Below are 14 films that contain silicon, each with its mean nearest-neighbour distance, surface energy, minimum direct gap and ionisation energy as calculated with PBE in VASP.

```
crystal,crystal structure,film,mean nearest-neighbour distance (Å),surface energy (J/m²),minimum direct gap (eV),ionisation energy (eV)
SiO2(10-10),R32,9.3 Å,1.62,1.1,3.768,7.895
HfSiO4(100),I-4m2,7.5 Å,1.81,0.7,3.558,5.962
Si2N2O(010),Cmc2_1,11.1 Å,1.66,2.0,3.182,6.570
ZnSiO3(100),C2/m,5.9 Å,1.73,-0.4,2.983,7.073
Zr2SiSnO8(100),I-4m2,3.4 Å,1.85,0.8,2.579,6.615
MgSiO3(001),C2/m,11.1 Å,1.70,1.5,2.553,6.065
SiSe2(110),I-42d,6.0 Å,2.21,0.4,1.847,6.121
MgSiAs2(010),Pna2_1,12.6 Å,2.41,0.5,1.481,5.309
TiSiO4(010),Cmmm,6.4 Å,1.80,0.7,1.456,7.719
ZnAg2SiSe4(100),I-4,15.0 Å,2.39,0.3,1.228,5.735
ZrSiO4(110),F-43m,11.7 Å,1.68,1.4,0.995,5.530
Si3SnC4(11-20),R3m,6.4 Å,1.86,2.1,0.681,5.200
Ge2SiN4(010),P2_1/m,4.6 Å,1.74,2.2,0.527,6.004
SiPbC2(11-20),P6_3mc,5.1 Å,1.84,0.8,0.395,4.469
```

Crystals with a higher ionisation energy mostly have a larger minimum direct gap too. TiSiO4(010) and HfSiO4(100) go against this. TiSiO4(010) has the higher ionisation energy, 7.719 eV to 5.962 eV, while its minimum direct gap of 1.456 eV is smaller than the 3.558 eV of HfSiO4(100). A further exception is Ge2SiN4(010) compared with MgSiAs2(010). By ionisation energy, Ge2SiN4(010) comes out ahead with 6.004 eV against 5.309 eV. Its minimum direct gap is nonetheless smaller, 0.527 eV against 1.481 eV. HfSiO4(100) (ionisation energy 5.962 eV) and Ge2SiN4(010) (ionisation energy 6.004 eV) are nearly level in ionisation energy. In minimum direct gap they differ clearly, 3.558 eV against 0.527 eV. Mean minimum direct gap: 2.634 eV for the 8 crystals that contain oxygen, 1.026 eV for all others. The minimum direct gap ranges from 0.395 eV for SiPbC2(11-20) up to 3.768 eV for SiO2(10-10).